Minimum direct gap and elastic constant C11 of crystals that contain fluorine

Each row is one of 8 crystals that contain fluorine, and the columns give its minimum direct gap and elastic constant C11 as calculated with BLYP using SIESTA.

| crystal | structure | minimum direct gap (eV) | C11 (GPa) |
|---|---|---|---|
| InF3 | ReO3 type | 3.5 | 219.3 |
| CsRbGeF6 | F-43m | 5.6 | 21.4 |
| ScF3 | ReO3 type | 6.5 | 249.7 |
| MgF2 | fluorite | 6.7 | 273.1 |
| SrF2 | fluorite | 6.7 | 118.5 |
| CsRbSiF6 | F-43m | 7.0 | 28.6 |
| CaF2 | fluorite | 7.3 | 146.2 |
| YF3 | ReO3 type | 7.7 | 209.9 |

The elastic constant C11 ranges from 21.4 GPa for CsRbGeF6 up to 273.1 GPa for MgF2. The elastic constant C11 does not follow the minimum direct gap in any clear way here.